The numbers in this table are calculated, not measured: formation energy, density and mean nearest-neighbour distance for 13 crystals that contain cobalt, from r2SCAN runs in GPAW. Mean atomic mass is worked out from the formula, not computed in the runs.

| crystal | formation energy (eV/atom) | mean atomic mass (u) | density (g/cm³) | mean nearest-neighbour distance (Å) |
|---|---|---|---|---|
| Co3S4 (Fd-3m) | -0.50 | 43.6 | 5.1 | 2.161 |
| Co3RuSi8 (Cmmm) | -0.34 | 41.9 | 5.3 | 2.313 |
| Al8CoNi4Rh (P2/m) | -0.69 | 43.7 | 5.5 | 2.426 |
| Ti3Co3Si2Ge (P-6) | -0.69 | 49.9 | 6.4 | 2.406 |
| AlCo4Si3Ge4 (I-42m) | -0.19 | 53.1 | 6.4 | 2.346 |
| MgCo6P4 (P-6m2) | -0.54 | 45.6 | 6.8 | 2.258 |
| CoGe2 (rutile) | 0.05 | 68.1 | 6.8 | 2.281 |
| AlCo3C (Pm-3m) | -0.08 | 43.2 | 7.1 | 2.001 |
| CoCu2 (fluorite) | 0.62 | 62.0 | 7.3 | 2.395 |
| Co4Si3Ge (R3) | -0.35 | 49.1 | 7.4 | 2.318 |
| CoSn (P6/mmm) | 0.04 | 88.8 | 8.9 | 2.590 |
| VCo3 (Cu3Au type) | -0.01 | 56.9 | 8.9 | 2.466 |
| NbCo2 (cubic Laves) | 0.00 | 70.3 | 9.4 | 2.499 |

- On the whole, crystals with a larger mean nearest-neighbour distance also have a higher mean atomic mass, though not every pair follows this.
- Compare Al8CoNi4Rh with CoGe2: mean nearest-neighbour distance is 2.426 Å and 2.281 Å, mean atomic mass is 43.7 u and 68.1 u. So Al8CoNi4Rh has the larger mean nearest-neighbour distance but the lower mean atomic mass.
- For MgCo6P4 and CoGe2 the mean nearest-neighbour distance is close, 2.258 Å against 2.281 Å. The mean atomic mass is not: 45.6 u against 68.1 u.